For 10 crystals that contain tungsten, the following table gives the shear modulus, mean nearest-neighbour distance and formation energy. These values come from calculations with PET-MAD-S 1.6, carried out in UPET.

\begin{tabular}{lrrr}
\hline
crystal & shear modulus (GPa) & mean nearest-neighbour distance (Å) & formation energy (eV/atom) \\
\hline
HfWCN (Pmn2\_1) & 199.11 & 2.2096 & -0.7544 \\
HfWCN (P4/mmm) & 119.64 & 2.2053 & -0.7409 \\
ZrWSi4 (F222) & 119.15 & 2.5823 & -0.3060 \\
W5Si9Ge (Fmm2) & 172.31 & 2.5962 & -0.2565 \\
ZrWGe4 (P2) & 91.77 & 2.6598 & -0.1772 \\
WSiGe (Cmmm) & 152.89 & 2.6250 & -0.0579 \\
TaNb3W4 (Cmmm) & 70.21 & 2.7508 & -0.0230 \\
WMoSiC (Pmm2) & 97.96 & 2.2876 & 0.0104 \\
VWSi2C4 (P3m1) & 101.88 & 1.9120 & 0.0853 \\
TiCu4W3 (I4mm) & 63.70 & 2.5879 & 0.2161 \\
\hline
\end{tabular}

If we order the crystals by formation energy, we see that those with a higher formation energy mostly have a lower shear modulus, though not in every case. Compare W5Si9Ge with HfWCN (P4/mmm): W5Si9Ge has the higher formation energy, -0.2565 eV/atom against -0.7409 eV/atom, while its shear modulus of 172.31 GPa is higher than the 119.64 GPa of HfWCN (P4/mmm). A further exception is WSiGe: its formation energy of -0.0579 eV/atom is higher than the -0.3060 eV/atom of ZrWSi4, yet its shear modulus, 152.89 GPa, is higher than that of ZrWSi4, 119.15 GPa. A close similarity in formation energy does not guarantee one in shear modulus. HfWCN (Pmn2_1) (-0.7544 eV/atom) and HfWCN (P4/mmm) (-0.7409 eV/atom) are a case in point, with a shear modulus of 199.11 GPa and 119.64 GPa. The two ends of the table in formation energy are TiCu4W3, with 0.2161 eV/atom, and HfWCN (Pmn2_1), with -0.7544 eV/atom, the former having the highest formation energy and the latter the lowest formation energy.